## Crystals that contain silicon: volumes per atom

Here you find calculated volumes per atom for 10 crystals that contain silicon. The method is PET-MAD-S 1.6, and the program is UPET. The mean atomic mass is taken from the formula. It is not a result of the calculations.

```
crystal,structure,mean atomic mass (u),volume per atom (Å³)
Ta6AlSiB4,C2/m,98.67,13.76
Au2SiPbS4,I222,94.68,24.21
SiSn,NiAs type,73.40,22.94
SiGe6Sn,P3m1,72.82,24.07
W2Mo2Si7Ge,P4mm,69.07,13.52
CoPd3Si3Ge,Pm,66.88,14.24
WSiO4,Pnc2,45.99,9.23
Si3Sn3N8,P-6,39.46,13.13
Zr2Si3GeN8,Pm,32.24,12.73
CuSi2N3,Cmc2_1,26.96,10.44
```

WSiO4 has the smallest volume per atom of all entries. Au2SiPbS4 has the largest volume per atom. Compare the volume per atom and mean atomic mass columns. Mostly, where the volume per atom is larger, the mean atomic mass is higher too.

Take SiGe6Sn and Ta6AlSiB4. The volume per atom of SiGe6Sn is larger (24.07 Å³ vs. 13.76 Å³), but its mean atomic mass is lower (72.82 u vs. 98.67 u). This goes against the trend. Likewise, Zr2Si3GeN8 does not follow the trend when set against WSiO4. Its volume per atom is larger (12.73 Å³ versus 9.23 Å³). But its mean atomic mass is lower (32.24 u versus 45.99 u).

Whether all of these crystals can be made is not clear from these calculations. Some of them exist only on paper.